**Calculated maximum shift of a host atom and defect formation energy of point defects in crystals that contain bismuth**

The following table gives maximum shift of a host atom and defect formation energy for each of 17 point defects in crystals that contain bismuth, as calculated at the PBE+D3(BJ) level in Quantum ESPRESSO.

```
crystal     crystal structure                                                                               defect  max. shift of a host atom (Å)  defect formation energy (eV)
PbBi4Te7                P-3m1                                    Pb-on-Bi antisite (site 1 of 2), cell of 36 atoms                            0.0                           0.3
Bi3SbTe6                  R3m                                    Bi-on-Te antisite (site 4 of 6), cell of 30 atoms                            0.1                           0.7
Bi4Se3                   R-3m                          Se-on-Bi antisite (next to 3 Bi and 3 Se), cell of 28 atoms                            0.1                          -1.0
BiSbTe2Se                 R3m                                                  Sb-on-Se antisite, cell of 35 atoms                            0.1                           0.9
In2BiSb                  P4mm                                                  In-on-Sb antisite, cell of 32 atoms                            0.1                           0.4
BiSbTe3                  R-3m                                          Te vacancy (next to 6 Sb), cell of 29 atoms                            0.1                           2.0
BiTe                    P-3m1                                           Bi vacancy (site 1 of 3), cell of 35 atoms                            0.2                           1.8
BiSe                    P-3m1                                           Bi vacancy (site 3 of 3), cell of 35 atoms                            0.2                           2.3
Bi2SbTe3                 P3m1                                           Bi vacancy (site 2 of 4), cell of 35 atoms                            0.2                           2.1
Bi2Te3                   R-3m         Bi interstitial, −2.25% biaxial strain in the (0001) plane, cell of 36 atoms                            0.3                           3.0
LiBiO2                   Pmm2  O vacancy (next to 2 Li), +4.5% biaxial strain in the (100) plane, cell of 31 atoms                            0.3                           4.0
BiSb3Te6                  R3m                                           Te vacancy (site 6 of 6), cell of 29 atoms                            0.3                           1.9
BiSCl                    Pnma                                                     H interstitial, cell of 25 atoms                            0.5                           1.1
BiSeBr                   Pnma                                                     H interstitial, cell of 25 atoms                            0.5                           1.2
CuBiSCl2                 Cmcm                                                   Bi-on-S antisite, cell of 30 atoms                            0.8                           2.3
Bi5SbTe5Se               P3m1                                                    Sb interstitial, cell of 37 atoms                            1.7                           2.2
BiF5                     I4/m                                                         Bi vacancy, cell of 23 atoms                            2.2                          11.6
```

The defect formation energy and the maximum shift of a host atom tend to rise together: a higher defect formation energy usually comes with a larger maximum shift of a host atom. Against this trend, the Bi vacancy in BiSe has a higher defect formation energy than the H interstitial in BiSCl (2.3 eV versus 1.1 eV), and still the maximum shift of a host atom of the Bi vacancy in BiSe is smaller: 0.2 Å against 0.5 Å. The defect formation energy ranges from -1.0 eV for the Se-on-Bi antisite in Bi4Se3 to 11.6 eV for the Bi vacancy in BiF5. The defect energies are for neutral defects, with atoms exchanged with the pure elements.